Calculations with PBEsol in the unnamed code provided the lattice parameter a and density of states near the Fermi level of the 6 crystals of space group P-62m that contain tin listed here.

| crystal | a (Å) | DOS within 0.2 eV of the Fermi level (states/eV per atom) |
|---|---|---|
| HfAgSn | 6.986 | 0.8 |
| ScAgSn | 7.067 | 0.2 |
| LuAgSn | 7.175 | 0.1 |
| YAgSn | 7.286 | 0.2 |
| ZrHfSn | 7.688 | 0.5 |
| Sn | 9.177 | 0.6 |

Of the crystals listed, Sn has the largest lattice parameter a (9.177 Å) and HfAgSn the smallest (6.986 Å). In this table, the density of states near the Fermi level and the lattice parameter a show no clear relation.